Crystals of three elements: band gap and effective electron mass from calculations

For 7 crystals of three elements we calculated the band gap and effective electron mass with rMS-RPBEl in VASP 6.6.1, and the table collects the results. One thing to keep in mind is that the structures were relaxed with r2SCAN before these calculations were done.

| crystal | band gap (eV) | electron mass (mₑ) |
|---|---|---|
| Ca5MgSe6 (Cm) | 3.7 | 0.33 |
| CaMg5Se6 (Cm) | 3.3 | 0.24 |
| AlGa4N5 (R3m) | 2.1 | 0.18 |
| AlGa4P5 (R3m) | 1.8 | 0.37 |
| Al6As5N (P31m) | 1.2 | 0.16 |
| AlGa4As5 (R3m) | 0.9 | 0.05 |
| LaNiBi (half-Heusler) | 0.5 | 0.48 |

Knowing the band gap of a crystal here doesn't let you guess its effective electron mass. There is no clear pattern between them. Going down a group doesn't give a clean trend this time: AlGa4N5 0.18 mₑ, AlGa4P5 0.37 mₑ, AlGa4As5 0.05 mₑ. The effective electron mass goes up at some steps and down at others.

If you scan the effective electron mass column, the top value belongs to LaNiBi with 0.48 mₑ and the bottom value to AlGa4As5 with 0.05 mₑ. Averaged over the 4 crystals that contain aluminium, the effective electron mass is 0.19 mₑ. Over the remaining crystals it is 0.35 mₑ.